## Substitution energy, distance to the site's neighbours and change in volume per atom for chlorine-doped crystals

The table below lists the substitution energy, distance to the site's neighbours and change in volume per atom of 9 chlorine-doped crystals. All values were calculated with SevenNet-0 in SevenNet.

| crystal | crystal structure | defect | substitution energy (eV) | mean distance to neighbours (Å) | change in volume (%) |
|---|---|---|---|---|---|
| Cd4HgS5 | R3m | Cl-doped, cell of 30 atoms | -0.8 | 2.8719 | 1.5 |
| ZrSe2 | Pca2_1 | Cl-doped, cell of 24 atoms | -0.4 | 2.8440 | 0.5 |
| PtS | P4_2/mmc | Cl-doped, −0.75% biaxial strain in the (001) plane, cell of 32 atoms | 0.9 | 2.5408 | 0.7 |
| Ag2O | Pn-3m | Cl-doped, cell of 24 atoms | 0.8 | 2.5350 | 5.9 |
| Zr2CN | R-3m | Cl-doped, cell of 28 atoms | 2.0 | 2.5308 | 2.8 |
| ScTaO4 | I-4m2 | Cl-doped, cell of 30 atoms | 2.9 | 2.5280 | 3.5 |
| Ta2O5 | Cmmm | Cl-doped, cell of 28 atoms | 2.8 | 2.4896 | 3.1 |
| RuO2 | P4_2/mnm | Cl-doped, cell of 24 atoms | 1.8 | 2.2441 | 3.5 |
| Cu4O3 | I4_1/amd | Cl-doped, cell of 28 atoms | 1.8 | 2.1240 | 3.8 |

Of all the crystals in the table, Cl-doped Ag2O has the largest change in volume per atom, 5.9 %, and Cl-doped ZrSe2 has the smallest, 0.5 %. There is a tendency here: a larger distance to the site's neighbours usually goes along with a smaller change in volume per atom. Here is one case that does not fit: the distance to the site's neighbours is 2.5350 Å for Cl-doped Ag2O and 2.4896 Å for Cl-doped Ta2O5, while the change in volume per atom is 5.9 % for Cl-doped Ag2O and 3.1 % for Cl-doped Ta2O5, so Cl-doped Ag2O has the larger change in volume per atom of the two.